### Crystals of space group F-43m, with calculated bulk modulus, Young's modulus and density

This table lists the bulk modulus, Young's modulus and density of 12 crystals of space group F-43m. All values were calculated with PET-MAD-S 1.6 in UPET.

```
crystal      bulk modulus (GPa)  Young's modulus (GPa)  density (g/cm³)
BaLaCd4                    41.8                     58            7.321
BaHfMoO6                  183.5                    261            6.551
MgIn4HgS8                  71.3                     66            4.872
ScTiIr4                   242.4                    248           14.719
CsRbCaZnBr6                26.2                     33            4.076
TiAlCuW                   154.2                     94            9.127
BaLaAg4                    49.9                     38            8.095
KLaCd4                     40.1                     54            6.541
Li2AlRh                    82.5                    100            4.517
Mg2AlPd                    80.4                     89            4.589
Rb2KBi                     11.9                     13            4.065
CaLiIn2                    37.4                     13            4.822
```

Across the table, a higher Young's modulus tends to go with a higher bulk modulus. BaLaCd4 and BaLaAg4 are an example where the tendency fails: the Young's modulus of BaLaCd4 is higher (58 GPa against 38 GPa), and still its bulk modulus, 41.8 GPa, is lower than the 49.9 GPa found for BaLaAg4.

These results do not establish that every crystal in the set can be made, and some of them exist only on paper.